## A table of point defects in crystals that contain gallium: density of states near the Fermi level and maximum shift of a host atom

For each of 7 point defects in crystals that contain gallium, the table gives the density of states near the Fermi level and maximum shift of a host atom, computed with PBEsol using the VASP 6.6.1 code.

```json
[
  {"crystal": "GaInBAs3", "crystal structure": "P3m1", "defect": "Ga interstitial, cell of 25 atoms", "DOS within 0.4 eV of the Fermi level (states/eV per atom)": 0.2, "max. shift of a host atom (Å)": 3.0},
  {"crystal": "GaInTe2", "crystal structure": "R-3m", "defect": "In interstitial, cell of 29 atoms", "DOS within 0.4 eV of the Fermi level (states/eV per atom)": 0.4, "max. shift of a host atom (Å)": 2.8},
  {"crystal": "AlGa3AsN3", "crystal structure": "P3m1", "defect": "Ga vacancy (next to 3 N), cell of 31 atoms", "DOS within 0.4 eV of the Fermi level (states/eV per atom)": 0.1, "max. shift of a host atom (Å)": 2.2},
  {"crystal": "LuMgGa3In3", "crystal structure": "P-4m2", "defect": "Mg vacancy, cell of 31 atoms", "DOS within 0.4 eV of the Fermi level (states/eV per atom)": 0.5, "max. shift of a host atom (Å)": 0.2},
  {"crystal": "Mg2GaNi3", "crystal structure": "R-3m", "defect": "Ga-on-Ni antisite, cell of 24 atoms", "DOS within 0.4 eV of the Fermi level (states/eV per atom)": 0.5, "max. shift of a host atom (Å)": 0.1},
  {"crystal": "LaGa2", "crystal structure": "P6/mmm", "defect": "Ga vacancy, cell of 23 atoms", "DOS within 0.4 eV of the Fermi level (states/eV per atom)": 0.7, "max. shift of a host atom (Å)": 0.1},
  {"crystal": "GaRu", "crystal structure": "P4/mmm", "defect": "Ru-on-Ga antisite, −1.5% biaxial strain in the (001) plane, cell of 32 atoms", "DOS within 0.4 eV of the Fermi level (states/eV per atom)": 0.9, "max. shift of a host atom (Å)": 0.0}
]
```

Where the density of states near the Fermi level is higher, the maximum shift of a host atom is usually smaller. One pair that breaks the pattern is the Ga interstitial in GaInBAs3 and the Ga vacancy in AlGa3AsN3. Although the Ga interstitial in GaInBAs3 has a higher density of states near the Fermi level (0.2 states/eV per atom, compared with 0.1 states/eV per atom for the Ga vacancy in AlGa3AsN3), its maximum shift of a host atom is larger (3.0 Å, compared with 2.2 Å). The 3 crystals that contain indium have a mean maximum shift of a host atom of 2.0 Å, against 0.6 Å for the rest.